### Calculated Young's modulus, lattice parameter a and transverse speed of sound of crystals with the fcc structure

Below are the Young's modulus, lattice parameter a and transverse speed of sound of 13 crystals with the fcc structure, as calculated using SevenNet-l3i5 in SevenNet.

| crystal | Young's modulus (GPa) | a (Å) | transverse speed of sound (km/s) |
|---|---|---|---|
| Rh | 271.82 | 3.85 | 2.9 |
| Fe | 173.99 | 3.49 | 2.8 |
| Ru | 251.28 | 3.82 | 2.8 |
| Co | 156.10 | 3.52 | 2.7 |
| Al | 48.85 | 4.04 | 2.5 |
| Mg | 25.16 | 4.51 | 2.3 |
| Re | 267.15 | 3.93 | 2.2 |
| Pd | 144.00 | 3.95 | 2.2 |
| Cu | 111.18 | 3.61 | 2.1 |
| Pt | 158.21 | 3.98 | 1.7 |
| Sr | 16.56 | 6.03 | 1.6 |
| Th | 55.37 | 5.05 | 1.3 |
| Au | 28.86 | 4.17 | 0.7 |

There is a general tendency for the lattice parameter a to be smaller where the transverse speed of sound is higher. Al and Cu are an exception: the transverse speed of sound of Al is higher (2.5 km/s against 2.1 km/s), but its lattice parameter a of 4.04 Å is larger than that of Cu (3.61 Å). The comparison of Rh with Co also runs counter to the pattern. The transverse speed of sound is higher for Rh (2.9 km/s against 2.7 km/s), whereas the lattice parameter a of Rh is larger (3.85 Å against 3.52 Å). The highest transverse speed of sound belongs to Rh (2.9 km/s) and the lowest to Au (0.7 km/s).